Below are calculated values of the electron affinity, minimum direct gap and ionisation energy for 6 films that contain aluminium. The method is revPBE+D3(BJ), and the program is SIESTA. Before these calculations, the structures were relaxed with PBEsol.

\begin{tabular}{lrrrrr}
\hline
crystal & crystal structure & film & electron affinity (eV) & minimum direct gap (eV) & ionisation energy (eV) \\
\hline
LiAlO2(001) & P4\_12\_12 & 9.4 Å & 2.3 & 4.0 & 6.2 \\
AlB2N3(11-20) & P3m1 & 8.2 Å & 2.9 & 2.4 & 5.1 \\
AlGaInN3(100) & P2\_1 & 14.7 Å & 3.6 & 1.6 & 5.2 \\
GaAlSb2(11-20) & R3m & 8.7 Å & 3.8 & 1.1 & 4.5 \\
Al3In2As2P3(11-20) & R3m & 6.1 Å & 4.7 & 0.6 & 5.2 \\
AlGa2AsP2(010) & Cm & 5.9 Å & 4.8 & 0.7 & 5.1 \\
\hline
\end{tabular}

The minimum direct gap and the electron affinity tend to move in opposite directions. Where the minimum direct gap is larger, the electron affinity is mostly smaller. AlGa2AsP2(010) does not fit the pattern when set beside Al3In2As2P3(11-20). Its minimum direct gap is larger (0.7 eV against 0.6 eV). Its electron affinity is larger (4.8 eV against 4.7 eV). Of all crystals in the table, LiAlO2(001) has the largest minimum direct gap, at 4.0 eV. The smallest minimum direct gap belongs to Al3In2As2P3(11-20), at 0.6 eV. Among the crystals, 3 contain gallium. Their mean minimum direct gap is 1.1 eV, against 2.3 eV for the rest.